The table lists the density and mean nearest-neighbour distance of 9 crystals that contain tungsten, calculated with PET-MAD-S 1.6 in UPET. The mean atomic mass in the table was obtained directly from the formula and not from the calculations.

| crystal | density (g/cm³) | mean atomic mass (u) | mean nearest-neighbour distance (Å) |
|---|---|---|---|
| TaNbW2 (Pm) | 15.7 | 160.38 | 2.772 |
| TaWSi4 (F222) | 9.6 | 79.52 | 2.558 |
| WMoO6 (P4/mmm) | 5.7 | 46.97 | 1.893 |
| RbWO3 (cubic perovskite) | 8.4 | 63.46 | 2.150 |
| WN2 (Fd-3m) | 4.5 | 70.62 | 1.845 |
| AlW3Mo4 (P2) | 12.7 | 120.29 | 2.700 |
| Nb7W (I4/mmm) | 9.7 | 104.27 | 2.843 |
| TaWMoP3 (Cm) | 10.3 | 92.28 | 2.459 |
| Ta2NbWS8 (P-1) | 6.5 | 74.59 | 2.414 |

The extremes of the density were 15.7 g/cm³ for TaNbW2 and 4.5 g/cm³ for WN2. Across the table, the mean atomic mass and the density mostly increased together.

The tendency did not hold for WN2 compared with WMoO6: with a higher mean atomic mass (70.62 u against 46.97 u), WN2 had a lower density, 4.5 g/cm³ against 5.7 g/cm³. WN2 had heavier atoms than WMoO6 but was nevertheless less dense. The reason was the volume per atom, which was 25.8 Å³ for WN2 and 13.6 Å³ for WMoO6. Density being mean atomic mass over volume per atom, the larger volume outweighed the heavier atoms.